# Change in volume per atom and substitution energy of point defects in crystals that contain cobalt: calculated values

For 9 point defects in crystals that contain cobalt, the change in volume per atom and substitution energy were calculated with MACE 0.3.16 at the MACE-MPA-0 level. The results are given in the table.

| crystal | crystal structure | defect | change in volume (%) | substitution energy (eV) |
|---|---|---|---|---|
| AlCoAg | P3m1 | Cd-doped, cell of 27 atoms | 2.615 | −0.3 |
| VCo2Sn | Heusler | Sb-doped, cell of 32 atoms | 0.248 | 0.3 |
| TaAlCo2 | Heusler | Ni-doped, cell of 32 atoms | 0.279 | 0.1 |
| TiAl5CoMo | P4/mmm | Sc-doped, cell of 32 atoms | 2.531 | −0.6 |
| FeCo2Si | Heusler | Ru-doped, cell of 32 atoms | 0.888 | 1.6 |
| CoNiSi4 | R-3m | Cu-doped, cell of 24 atoms | 1.355 | 2.0 |
| Mn2Co21B6 | Fm-3m | Pt-doped, cell of 29 atoms | 2.249 | 0.3 |
| Al2GaCo3 | P4/mmm | Hg-doped, cell of 24 atoms | 3.197 | 2.5 |
| AlGaFeCo | P4mm | Zn-doped, cell of 32 atoms | 0.361 | 0.5 |

No clear relation between the change in volume per atom and the substitution energy is apparent in this table. Of all entries, Hg-doped Al2GaCo3 has the largest change in volume per atom and Sb-doped VCo2Sn the smallest, with 3.197 % and 0.248 % respectively.

The defects are treated as neutral, and their energies refer to atoms exchanged with the pure elements.